A comparison of crystals of space group C2/m by formation energy, minimum direct gap and density

In the table I have put together the formation energy, minimum direct gap and density of 10 crystals of space group C2/m. I calculated every value myself in CP2K at the LDA level. I should mention that volumes from LDA are usually slightly smaller than measured, which makes the densities slightly too high.

| crystal | formation energy (eV/atom) | minimum direct gap (eV) | density (g/cm³) |
|---|---|---|---|
| Bi4INO4 | -0.7106 | 0.190 | 9.446 |
| Zn2Sn3O8 | -1.6964 | 1.466 | 6.560 |
| La2Sc2InN5 | -1.4582 | 0.783 | 6.559 |
| Y5InN6 | -1.8004 | 1.220 | 6.489 |
| Y2Sc2InN5 | -1.7896 | 1.169 | 6.053 |
| Sc2AlInN4 | -1.5195 | 1.791 | 5.638 |
| MgZnO2 | -2.2031 | 2.277 | 5.383 |
| Sc4GeO8 | -3.3874 | 3.622 | 4.254 |
| Sc2O3 | -3.8704 | 3.878 | 3.978 |
| Ca5SeS4 | -2.3186 | 2.557 | 3.020 |

In general I found that a larger minimum direct gap goes together with a lower formation energy, but not in every case. I noticed at least one case that does not fit. With 1.791 eV, the minimum direct gap of Sc2AlInN4 is larger than the 1.220 eV of Y5InN6, but the formation energy of Sc2AlInN4 is higher, at -1.5195 eV/atom against -1.8004 eV/atom. For the 5 crystals that contain nitrogen, I got a mean formation energy of -1.4557 eV/atom, compared with -2.6952 eV/atom for all other crystals in the table.